The table below lists 8 crystals of space group P-31m with their formation energy, lattice parameter a, density and minimum optical phonon frequency, all calculated with r2SCAN in the unnamed plane-wave code.

| crystal | formation energy (eV/atom) | a (Å) | density (g/cm³) | min. optical phonon at Γ (cm⁻¹) |
|---|---|---|---|---|
| Mg5ZnTe6 | −0.859 | 7.26 | 5.085 | 43 |
| Mn2FeP6C6 | 0.614 | 6.37 | 2.803 | −588 |
| SrBi2O6 | −1.493 | 5.57 | 6.925 | 84 |
| BaSb2O6 | −2.075 | 5.32 | 5.557 | 92 |
| SrSb2O6 | −2.081 | 5.29 | 5.422 | 127 |
| CaSb2O6 | −2.069 | 5.26 | 5.236 | 142 |
| Mn2ZnO6 | −1.566 | 4.83 | 5.196 | 148 |
| CaCo2O6 | −1.434 | 4.81 | 4.189 | −302 |

- Of all entries, Mn2ZnO6 has the highest minimum optical phonon frequency (148 cm⁻¹), while the minimum optical phonon frequency of Mn2FeP6C6 is lowest (−588 cm⁻¹).
- The minimum optical phonon frequency and the formation energy tend to move in opposite directions in this table.
- Mn2ZnO6 and BaSb2O6 go against this: the minimum optical phonon frequency of Mn2ZnO6 is higher (148 cm⁻¹ against 92 cm⁻¹), yet its formation energy is higher (−1.566 eV/atom against −2.075 eV/atom).
- The mean minimum optical phonon frequency is 120 cm⁻¹ among the 3 crystals that contain antimony and −123 cm⁻¹ among the others.

Negative entries in this table are imaginary frequencies written with a minus sign. Their presence shows that the structure is not stable as given.